## Minimum direct gaps across crystals that contain sulfur

The following table gives minimum direct gaps for 12 crystals that contain sulfur. The values were obtained from SCAN calculations performed with GPAW 26.7.0. The geometries were not optimised in these runs but taken from relaxations performed with PBE+D3(BJ). The mean atomic mass column follows from the formulas and is not an outcome of the calculations.

| crystal | minimum direct gap (eV) | mean atomic mass (u) |
|---|---|---|
| MoS2 (P6_3/mmc) | 1.78 | 53.36 |
| Cu2WS4 (I-42m) | 1.87 | 62.74 |
| SiS2 (P2_1/c) | 3.45 | 30.74 |
| In2SeS (P-6m2) | 0.73 | 85.17 |
| WS2 (P6_3/mmc) | 1.88 | 82.65 |
| MoSeS (R3m) | 1.75 | 68.99 |
| Hf2Se3S (P-3m1) | 1.46 | 104.33 |
| Al2SeS (P-6m2) | 2.71 | 41.25 |
| Hf4SeS7 (Pm) | 1.07 | 84.78 |
| HfS2 (P6_3mc) | 2.14 | 80.87 |
| WSeS (P-3m1) | 1.76 | 98.29 |
| HfPtS4 (P2/m) | 1.22 | 83.64 |

In terms of minimum direct gap, SiS2 (3.45 eV) and In2SeS (0.73 eV) mark the two ends of the range. Crystals with a higher mean atomic mass tend to have a smaller minimum direct gap. The tendency does not hold for HfS2 compared with MoS2. Although the mean atomic mass of HfS2 is higher, 80.87 u as opposed to 53.36 u, its minimum direct gap of 2.14 eV is larger than the 1.78 eV of MoS2. A further exception concerns WSeS and HfPtS4. WSeS has the higher mean atomic mass (98.29 u against 83.64 u), yet its minimum direct gap (1.76 eV) is larger than that of HfPtS4 (1.22 eV).